## Calculated net spin moments per atom of crystals that contain oxygen

For 10 crystals that contain oxygen, the net spin moments per atom given here were obtained from LAK calculations carried out with VASP. The geometries were taken from an earlier relaxation with PBEsol. Unlike the other columns, the mean atomic mass is derived from the formula rather than calculated.

```
crystal     structure  net moment per atom (μB)  mean atomic mass (u)
FeBO3            R-3c                     0.000                    23
WMoSi2O8         Immm                     0.004                    39
NbFeIr2O8        Imm2                     0.008                    55
HfVO4          Pmc2_1                     0.167                    49
K3Re2Br10O     I4/mmm                     0.187                    82
MgFeO3            R-3                     0.400                    26
HfCrO2           P321                     0.563                    66
TiNi2O4        spinel                     0.570                    33
GdAl2GaO6          Cm                     0.700                    38
GdInCuO4         I4mm                     1.014                    57
```

No evident connection between the mean atomic mass and the net spin moment per atom emerges from these data. Averaged over the 3 entries that contain iron, the net spin moment per atom is 0.136 μB, compared with 0.458 μB for the rest.